Listed below are 14 crystals of space group Pmm2 that contain sulfur with their mean nearest-neighbour distance and band gap. All values were calculated with r2SCAN in VASP.

```
crystal       mean nearest-neighbour distance (Å)  band gap (eV)
SnPbTeS                                    2.9236          0.000
CdHgSeS                                    2.5884          0.312
Zn4SeS3                                    2.3468          2.354
Cd2Sn2TeSe2S                               2.8728          0.000
ZnHg3Se2S2                                 2.4971          0.000
K2Sc2TeSO2                                 2.3405          0.000
SnPb3S4                                    2.8117          0.603
K2Ga2TeSO2                                 2.2354          0.000
K2In2TeSO2                                 2.3764          0.000
K2Al2TeSO2                                 2.1975          0.000
KInTeS                                     2.7305          0.229
SnPbSeS                                    2.8627          0.000
ZnCdHg2Se2S2                               2.4910          0.389
Hg4Te3S                                    2.7151          0.000
```

In this table, the mean nearest-neighbour distance does not follow the band gap in any clear way. When one element is exchanged for heavier members of the same group, as in K2Al2TeSO2 2.1975 Å, K2Ga2TeSO2 2.2354 Å, K2In2TeSO2 2.3764 Å, the mean nearest-neighbour distance rises at each step.